## Crystals of space group P2_1/m: bulk modulus, shear modulus and minimum optical phonon frequency

Calculations with PET-MAD-S 1.6 in UPET 0.3.1 were carried out for 13 crystals of space group P2_1/m. The table lists the resulting bulk modulus, shear modulus and minimum optical phonon frequency.

| crystal | bulk modulus (GPa) | shear modulus (GPa) | min. optical phonon at Γ (cm⁻¹) |
|---|---|---|---|
| NbWSi4 | 176.4 | 159 | 144.82 |
| ZrHfSi2 | 134.7 | 90 | 112.72 |
| Ti2SiGe | 130.2 | 80 | 85.93 |
| Hf2SiSn | 115.2 | 61 | 81.31 |
| TiPdSi2 | 123.7 | 32 | 74.99 |
| NbMoTe3 | 59.3 | 32 | 65.16 |
| CuAg2Sn | 87.5 | 21 | 62.04 |
| PdPtSi2 | 156.6 | 69 | 57.95 |
| Al2AsP | 73.0 | 39 | 54.19 |
| CdSb2 | 37.8 | 19 | 47.37 |
| CuAu2Sn | 93.0 | 15 | 41.86 |
| In2AsP | 54.3 | 28 | 40.24 |
| In6Se7 | 39.2 | 19 | 21.96 |

NbWSi4 came out with the highest shear modulus, 159 GPa. At the other end, CuAu2Sn gave 15 GPa. Crystals with a higher minimum optical phonon frequency generally had a higher shear modulus as well.

Against the tendency, TiPdSi2 shows a higher minimum optical phonon frequency than PdPtSi2 (74.99 cm⁻¹ vs. 57.95 cm⁻¹), while its shear modulus is lower (32 GPa vs. 69 GPa). A mean shear modulus of 82 GPa was found for the 6 crystals that contain silicon, compared with 25 GPa for the remainder.